### Distance to the site's neighbours and change in volume per atom of point defects in crystals that contain tungsten

The table lists the distance to the site's neighbours and change in volume per atom of 7 point defects in crystals that contain tungsten. We calculate all values with SevenNet-0 in SevenNet.

| crystal | crystal structure | defect | mean distance to neighbours (Å) | change in volume (%) |
|---|---|---|---|---|
| W7Mo | P-4m2 | 7.14% Mn | 2.8014 | -1.957 |
| WSiGe | Amm2 | 8.33% Mn | 2.6388 | -0.645 |
| TiWSi3C5 | P3m1 | N-doped, cell of 40 atoms | 1.9467 | -0.474 |
| W | bcc | 3.12% Mo | 2.7590 | -0.065 |
| WMoO6 | P4mm | F-doped, cell of 32 atoms | 2.0080 | 0.304 |
| WMo | Pmm2 | Zr-doped, cell of 32 atoms | 2.8384 | 0.701 |
| TaCo6W | P-6m2 | 8.33% Pt | 2.6088 | 3.367 |

The distance to the site's neighbours does not follow the change in volume per atom in any clear way here. The largest distance to the site's neighbours we find is that of Zr-doped WMo, 2.8384 Å, and the smallest distance to the site's neighbours is that of N-doped TiWSi3C5, 1.9467 Å.